Crystals that contain magnesium and their elastic constant C44, Poisson's ratio and elastic constant C13

The calculations cover 11 crystals that contain magnesium. They were run with SevenNet-0 in SevenNet. The table collects the resulting elastic constant C44, Poisson's ratio and elastic constant C13. Note the difference in origin: the mean atomic mass is set by the formula, while the other values are calculated.

| crystal | structure | C44 (GPa) | mean atomic mass (u) | Poisson's ratio | C13 (GPa) |
|---|---|---|---|---|---|
| MgZnTe2 | P4/mmm | 22.1 | 86 | 0.3262 | 41.4 |
| MgSe | wurtzite | 17.9 | 52 | 0.3173 | 30.7 |
| MgO | wurtzite | 49.5 | 20 | 0.3236 | 82.0 |
| Ca2MgSbN | P4/mmm | 42.5 | 48 | 0.2827 | 52.5 |
| MgCoO3 | R-3 | 40.8 | 26 | 0.3301 | 77.5 |
| MgTiO3 | R-3 | 68.3 | 24 | 0.2961 | 90.9 |
| Mg3Se2S | P3m1 | 14.2 | 44 | 0.3393 | 30.4 |
| MgAuSn | P6_3mc | 13.5 | 113 | 0.4302 | 44.3 |
| MgMnO3 | R-3 | 58.5 | 25 | 0.3054 | 93.0 |
| Mg5HgSe2S4 | P3m1 | 14.0 | 51 | 0.3529 | 34.1 |
| MgSiP2 | I-42d | 32.9 | 29 | 0.3386 | 57.5 |

The range of the elastic constant C13 runs from 30.4 GPa for Mg3Se2S to 93.0 GPa for MgMnO3. A higher elastic constant C13 usually means a higher elastic constant C44 in this table. The link is a tendency, not an exact one. One exception is MgAuSn against MgSe. MgAuSn has the higher elastic constant C13 (44.3 GPa against 30.7 GPa). Yet its elastic constant C44 is lower: 13.5 GPa against 17.9 GPa. Consider the 4 crystals that contain oxygen. Their elastic constant C13 averages 85.8 GPa. For all other crystals, the average is 41.6 GPa.